For 16 crystals of two elements, the table gives elastic constant C11, Debye temperature, density of states near the Fermi level and bulk modulus as calculated with LDA in Quantum ESPRESSO 7.5.

```
crystal   structure  C11 (GPa)  elastic Debye temperature (K)  DOS within 0.2 eV of the Fermi level (states/eV per atom)  bulk modulus (GPa)
ZrB2         P6/mmm      605.1                            958                                                       0.10               260.9
LaP       rock salt      191.8                            331                                                       0.14                82.0
HfC       rock salt      578.2                            558                                                       0.14               267.5
HfH2         I4/mmm      271.1                            294                                                       0.16               163.8
NbP         WC type      287.4                            569                                                       0.30               206.5
YAu2         I4/mmm      155.0                            228                                                       0.35               127.9
YS        rock salt      281.3                            397                                                       0.43               111.3
VH2        fluorite      324.6                            823                                                       0.44               200.6
AuBr      rock salt       84.8                             73                                                       0.47                79.4
VC        rock salt      746.1                           1004                                                       0.53               347.6
NbMo      CsCl type      423.8                            406                                                       0.57               244.2
AgMo3    Cu3Au type      324.2                            416                                                       0.60               260.5
TiRe      CsCl type      411.4                            359                                                       0.69               261.3
TiAs      rock salt      330.9                            447                                                       0.73               136.7
NiMo3    Cu3Au type      334.5                            416                                                       0.78               279.0
TiTc      CsCl type      405.1                            441                                                       0.79               235.4
```

A higher elastic constant C11 tends to go with a higher bulk modulus. Exceptions exist. For ZrB2, the elastic constant C11 is 605.1 GPa and the bulk modulus 260.9 GPa, for NiMo3 they are 334.5 GPa and 279.0 GPa, so the elastic constant C11 of ZrB2 is higher while its bulk modulus is lower.